**Computed elastic constant C44, estimated Vickers hardness and elastic constant C13 of crystals of space group R3m**

The following table covers 7 crystals of space group R3m and gives their elastic constant C44, estimated Vickers hardness and elastic constant C13 as calculated with PET-OMAD-S in UPET 0.3.1.

```
crystal      C44 (GPa)  estimated Vickers hardness (GPa)  C13 (GPa)
GaIn4As5         22.46                               3.9      30.96
Si3Ge5Sn2        26.73                               4.6      35.21
AlIn3As2P2       25.42                               4.4      35.88
Al4Ga3As2P5      36.85                               6.3      39.88
Si9Sn            33.85                               6.1      44.48
B2SbAs           75.66                              12.5      47.83
Ga2PN            53.11                               8.5      64.48
```

Every crystal holds the same place in the order by elastic constant C44 as in the order by estimated Vickers hardness. The estimated Vickers hardness ranges from 3.9 GPa for GaIn4As5 up to 12.5 GPa for B2SbAs.